## Crystals that contain carbon: calculated density, Young's modulus and bulk modulus

Listed below are the density, Young's modulus and bulk modulus of 11 crystals that contain carbon. All values were calculated at the PET-OMAD-S level, with UPET used throughout.

```json
[
  {"crystal": "Na4Au2SeC", "structure": "Amm2", "density (g/cm³)": 5.953, "Young's modulus (GPa)": 28, "bulk modulus (GPa)": 36.9},
  {"crystal": "CsRbPdC2", "structure": "P3m1", "density (g/cm³)": 4.284, "Young's modulus (GPa)": 37, "bulk modulus (GPa)": 32.7},
  {"crystal": "Lu3PbC", "structure": "Pm-3m", "density (g/cm³)": 11.629, "Young's modulus (GPa)": 147, "bulk modulus (GPa)": 87.7},
  {"crystal": "TiNb3Si2C6", "structure": "P3m1", "density (g/cm³)": 4.985, "Young's modulus (GPa)": 176, "bulk modulus (GPa)": 191.1},
  {"crystal": "Ti3Si5C8", "structure": "P-4", "density (g/cm³)": 3.476, "Young's modulus (GPa)": 210, "bulk modulus (GPa)": 190.4},
  {"crystal": "Ta3C2", "structure": "R3m", "density (g/cm³)": 14.958, "Young's modulus (GPa)": 229, "bulk modulus (GPa)": 247.9},
  {"crystal": "HfSi2C3", "structure": "Cmc2_1", "density (g/cm³)": 6.357, "Young's modulus (GPa)": 231, "bulk modulus (GPa)": 192.4},
  {"crystal": "LaB2C2", "structure": "P4/mbm", "density (g/cm³)": 5.354, "Young's modulus (GPa)": 262, "bulk modulus (GPa)": 162.0},
  {"crystal": "V3B2C", "structure": "Amm2", "density (g/cm³)": 5.423, "Young's modulus (GPa)": 341, "bulk modulus (GPa)": 244.6},
  {"crystal": "HfTiC2", "structure": "P4/nmm", "density (g/cm³)": 9.296, "Young's modulus (GPa)": 406, "bulk modulus (GPa)": 237.8},
  {"crystal": "Nb2WCN2", "structure": "P3m1", "density (g/cm³)": 10.708, "Young's modulus (GPa)": 502, "bulk modulus (GPa)": 319.0}
]
```

Where the Young's modulus is higher, the bulk modulus is mostly higher too. A departure from this tendency is seen for LaB2C2 and TiNb3Si2C6. Although the Young's modulus of LaB2C2 (262 GPa) is higher than that of TiNb3Si2C6 (176 GPa), its bulk modulus is lower, at 162.0 GPa against 191.1 GPa. A further exception is observed for HfTiC2 and Ta3C2: the Young's modulus of HfTiC2 is higher (406 GPa against 229 GPa), but its bulk modulus is lower than that of Ta3C2 (237.8 GPa against 247.9 GPa). The extremes of the bulk modulus are given by Nb2WCN2 with 319.0 GPa at the upper end and by CsRbPdC2 with 32.7 GPa at the lower end.